The values in this table come from LDA calculations in SIESTA 5.4.2 and cover the ionisation energy, electron affinity and band gap of 10 films with (001) faces. The crystal structures come from a prior relaxation with PBE.

```
crystal,crystal structure,film,ionisation energy (eV),electron affinity (eV),band gap (eV)
HfO2(001),P2_1/c,5.2 Å,7.3,3.195,4.1
ScAlO3(001),Pnma,5.0 Å,6.3,3.029,3.2
CdAs(001),Pbca,8.2 Å,4.7,4.044,0.7
ZrSiO4(001),I4_1/a,10.6 Å,7.7,3.787,3.9
NbNO(001),P2_1/c,10.3 Å,7.0,5.427,1.5
NaBiSe2(001),Fd-3m,9.1 Å,5.1,3.834,1.2
OsS2(001),Pa-3,11.3 Å,5.2,4.879,0.3
Ag2SO4(001),Fddd,15.3 Å,6.3,5.159,1.1
Ba2MnO3(001),C2/c,19.0 Å,1.9,1.385,0.6
SrMoO4(001),I4_1/a,6.1 Å,7.1,3.423,3.7
```

The largest band gap belongs to HfO2(001) (4.1 eV), the smallest to OsS2(001) (0.3 eV). In general, the band gap rises with the ionisation energy, although not in every case. OsS2(001) departs from this tendency: its ionisation energy is higher than that of CdAs(001) (5.2 eV against 4.7 eV), yet its band gap is smaller (0.3 eV against 0.7 eV). A close match in ionisation energy (7.0 eV for NbNO(001), 7.1 eV for SrMoO4(001)) comes with a clear difference in band gap (1.5 eV for NbNO(001), 3.7 eV for SrMoO4(001)). Averaged over the 7 crystals that contain oxygen, the band gap is 2.6 eV, compared with 0.7 eV for the rest.